Computed formation energy and net spin moment per atom of crystals that contain iron

Collected below are the formation energy and net spin moment per atom of 10 crystals that contain iron, obtained from PBE calculations carried out with CP2K. Only the mean atomic mass is independent of the calculations. It is obtained from the formula of each crystal.

```
crystal             formation energy (eV/atom)  mean atomic mass (u)  net moment per atom (μB)
FeCoSn2 (P6/mmm)                        0.0812                 88.05                      0.47
HfFe2O4 (spinel)                       −1.9777                 50.60                      1.14
Ga2FeAg (Amm2)                          0.0998                 75.79                      0.59
Fe3Pt (Cu3Au type)                     −0.1124                 90.65                      2.17
BaFeSnTe4 (I-4)                        −0.4611                117.47                      0.57
YFeBiO (P4/nmm)                        −1.4450                 92.43                      0.68
HfTaFe4 (P6_3mc)                       −0.2316                 97.14                      1.07
SrMnFeSbO6 (R3)                        −1.7264                 41.62                      0.80
LaFeSe3 (R3m)                          −0.8895                 86.33                      0.00
LaFeO3 (R3m)                           −2.3426                 48.55                      0.00
```

No clear relation between net spin moment per atom and mean atomic mass emerges from this table. Calculations of this kind do not show whether all of these crystals can be made. Some of them exist only on paper.